We calculated the band gaps of 9 crystals of space group Cmcm with HSE03, using VASP, and the results are collected in the table. Before these calculations, the structures had been relaxed with a different method, PBE. Unlike the other columns, the mean atomic mass needs no calculation beyond the chemical formula.

```
crystal,mean atomic mass (u),band gap (eV)
Li4TiO4,15.5,6.08
MnSO4,25.2,4.71
FeSO4,25.3,3.51
TlCl,119.9,3.22
TaNbO5,50.6,2.35
Ag2SiO3,48.6,2.14
Si,28.1,0.92
TaNbSe5,95.5,0.00
AlSb,74.4,0.00
```

Grouping by whether they contain oxygen, we find a mean band gap of 3.76 eV for the 5 that do and 1.04 eV for those that do not. The band gap and the mean atomic mass tend to run against each other. Where the band gap is larger, the mean atomic mass is mostly lower. One exception is TlCl compared with Si. Although the band gap of TlCl is larger, at 3.22 eV against 0.92 eV, its mean atomic mass of 119.9 u is higher than the 28.1 u of Si.